### Calculated elastic constant C13, elastic constant C33 and Young's modulus of crystals that contain sulfur

For 7 crystals that contain sulfur, the elastic constant C13, elastic constant C33 and Young's modulus were calculated with rVV10 using the unnamed code, and the results are collected in the table below.

| crystal | structure | C13 (GPa) | C33 (GPa) | Young's modulus (GPa) |
|---|---|---|---|---|
| Sn4TeS7 | P3m1 | 16.7 | 29 | 46 |
| ZrS2 | CdI2 type | 11.2 | 43 | 61 |
| Zr3SiS8 | P-3m1 | 14.9 | 40 | 55 |
| Hf2Sn2SeS7 | P3m1 | 13.1 | 37 | 56 |
| SiS2 | CdI2 type | 9.8 | 38 | 73 |
| ZrSi3S8 | P-3m1 | 11.0 | 38 | 59 |
| Zr2Sn2SeS7 | P3m1 | 13.5 | 38 | 55 |

Of the crystals in the table, SiS2 has the highest Young's modulus (73 GPa) and Sn4TeS7 the lowest (46 GPa). On the whole, the elastic constant C13 is lower where the Young's modulus is higher. ZrS2 departs from this tendency: its Young's modulus is higher than that of ZrSi3S8 (61 GPa against 59 GPa), yet its elastic constant C13 is higher (11.2 GPa against 11.0 GPa). The mean Young's modulus is 52 GPa for the 3 crystals that contain tin and 62 GPa for those that do not.